# Computed maximum atomic spin moment, density of states near the Fermi level and degree of spin polarisation near the Fermi level for crystals of two elements

Calculations with PBE, performed in VASP, provide the maximum atomic spin moment, density of states near the Fermi level and degree of spin polarisation near the Fermi level of the 13 crystals of two elements shown below. Unlike the other columns, the mean atomic mass is derived from the formula rather than from the calculations.

```
crystal  structure  max. spin moment of an atom (μB)  DOS within 0.2 eV of the Fermi level (states/eV per atom)  degree of spin polarisation (%)  mean atomic mass (u)
TiMo        P4/mmm                               0.2                                                       1.31                                6                    72
Ni3Rh5        Cmm2                               0.4                                                       1.73                                2                    86
CoSi     CsCl type                               0.6                                                       0.83                               58                    44
Ni3Ir         R-3m                               0.7                                                       1.78                               42                    92
Ni5Pd         C2/m                               0.7                                                       1.69                               81                    67
Co5Ru3       P-6m2                               1.7                                                       1.09                               45                    75
Co6Pd         C2/m                               1.8                                                       1.13                               74                    66
Co2Pd     P6_3/mmc                               1.9                                                       1.24                               80                    75
GaFe3     P6_3/mmc                               2.3                                                       0.59                               35                    59
Fe5Co2        Fmmm                               2.6                                                       0.83                               19                    57
FeNi2         Cmmm                               2.8                                                       0.83                               62                    58
FeNi3         Pmmn                               2.8                                                       0.90                               63                    58
FeAg3         Pmm2                               3.0                                                       0.81                               68                    95
```

There is a general tendency for the density of states near the Fermi level to be lower when the maximum atomic spin moment is larger. The tendency does not hold for Co2Pd and CoSi: Co2Pd has the larger maximum atomic spin moment of the two, 1.9 μB against 0.6 μB, but its density of states near the Fermi level, 1.24 states/eV per atom, is higher than that of CoSi, 0.83 states/eV per atom.